For 13 crystals that contain indium, the elastic constant C12, minimum optical phonon frequency and transverse speed of sound given below were calculated with PET-OMat-S using UPET.

| crystal | structure | C12 (GPa) | min. optical phonon at Γ (cm⁻¹) | transverse speed of sound (km/s) |
|---|---|---|---|---|
| LuGaIn2O6 | P-6m2 | 151.3 | 61 | 2.788 |
| Al3InNi4 | Im-3m | 129.8 | 84 | 2.973 |
| InCu2Au | P4/mmm | 86.8 | 60 | 1.598 |
| In3NiCu | P3m1 | 60.9 | 83 | 1.965 |
| Ga3InAs2N2 | P3m1 | 54.2 | 31 | 1.983 |
| Al5InP6 | P3m1 | 52.6 | 48 | 3.928 |
| In2NiSn | P4/mmm | 47.8 | -50 | 0.951 |
| In2Cu | antifluorite | 40.8 | 112 | 1.708 |
| Ga4In2As3P3 | P3m1 | 38.3 | 31 | 2.676 |
| In2Au | antifluorite | 36.3 | 108 | 1.545 |
| La3InN | Pm-3m | 35.2 | 79 | 2.467 |
| GaInAs2 | P3m1 | 34.4 | 44 | 2.347 |
| GaIn2Sb2P | P3m1 | 28.4 | 31 | 2.110 |

The transverse speed of sound ranges from 0.951 km/s for In2NiSn to 3.928 km/s for Al5InP6. Knowing the elastic constant C12 of a crystal in this table says little about its transverse speed of sound. Of the crystals listed, 3 contain phosphorus. Their mean transverse speed of sound is 2.905 km/s, compared with 2.033 km/s for the others. When a phonon frequency is listed as negative, the frequency is in fact imaginary. This indicates that the structure, in this form, is not stable.